## Computed ionisation energy, minimum direct gap and electron affinity of films that contain tellurium

This page collects calculated values of ionisation energy, minimum direct gap and electron affinity for 10 films that contain tellurium. All calculations were carried out in GPAW 26.7.0 with PBE. The crystal structures used here had previously been relaxed with PBEsol.

| crystal | crystal structure | film | ionisation energy (eV) | minimum direct gap (eV) | electron affinity (eV) |
|---|---|---|---|---|---|
| BeTe(110) | zinc blende | 7.9 Å | 5.3 | 2.35 | 3.5 |
| Mg2Zn2Te3S(010) | Cm | 6.4 Å | 5.5 | 2.19 | 3.5 |
| CsInTe3(010) | P2_1/c | 6.6 Å | 4.5 | 1.73 | 2.8 |
| Mg2HgTe2Se(100) | Imm2 | 9.0 Å | 5.5 | 1.56 | 3.9 |
| LiAgTe(110) | half-Heusler | 4.6 Å | 4.3 | 1.44 | 2.9 |
| TeO2(001) | P4_12_12 | 5.6 Å | 5.5 | 1.21 | 4.5 |
| SiTe2(110) | I-42d | 11.1 Å | 5.1 | 0.98 | 4.1 |
| GaTlTe2(101) | I4/mcm | 10.5 Å | 4.6 | 0.93 | 4.1 |
| HgTe(100) | zinc blende | 11.5 Å | 4.8 | 0.47 | 4.4 |
| TeSe2(10-11) | – | 10 Å, Se at the surface | 5.0 | 0.24 | 4.7 |

Taken as a whole, the entries with a larger minimum direct gap show a smaller electron affinity in most cases. BeTe(110) and CsInTe3(010) run counter to this tendency. BeTe(110) has the larger minimum direct gap of the two, 2.35 eV against 1.73 eV, but a larger electron affinity, 3.5 eV against 2.8 eV. A further exception is TeO2(001) compared with GaTlTe2(101): the minimum direct gap of TeO2(001) is larger (1.21 eV against 0.93 eV), yet its electron affinity is larger (4.5 eV against 4.1 eV). Among the crystals listed, TeSe2(10-11) has the largest electron affinity, at 4.7 eV, while CsInTe3(010) has the smallest, at 2.8 eV.